We calculated the mean nearest-neighbour distance, density and band gap of 9 crystals that contain sulfur with r2SCAN+rVV10 in VASP 6.6.1, and the results are listed below.

| crystal | structure | mean nearest-neighbour distance (Å) | density (g/cm³) | band gap (eV) |
|---|---|---|---|---|
| Mn2P2Se3S3 | R3 | 2.2090 | 3.8 | 1.70 |
| Ni2P2Se3S3 | R3 | 2.1825 | 4.3 | 1.30 |
| ZrNbMo4S12 | Cm | 2.4176 | 4.7 | 0.00 |
| Sn2SeS | Pmm2 | 2.8311 | 5.6 | 0.00 |
| SbAsTe2S | R3m | 2.8432 | 5.8 | 0.61 |
| HfS2 | Pa-3 | 2.5561 | 6.6 | 0.75 |
| TaPtS4 | P2/m | 2.4253 | 7.0 | 0.00 |
| Hg4Se3S | P3m1 | 2.6261 | 7.8 | 0.00 |
| ThS | rock salt | 2.8548 | 9.4 | 0.00 |

On the whole, crystals with a larger mean nearest-neighbour distance also have a higher density, though not every pair follows this. Not every crystal fits, though. Sn2SeS has a larger mean nearest-neighbour distance than TaPtS4 (2.8311 Å against 2.4253 Å), yet a lower density (5.6 g/cm³ against 7.0 g/cm³). Of all the crystals in the table, ThS has the highest density at 9.4 g/cm³, while Mn2P2Se3S3 has the lowest density at 3.8 g/cm³. SbAsTe2S and ThS have nearly the same mean nearest-neighbour distance (2.8432 Å and 2.8548 Å), but their density differs clearly (5.8 g/cm³ against 9.4 g/cm³).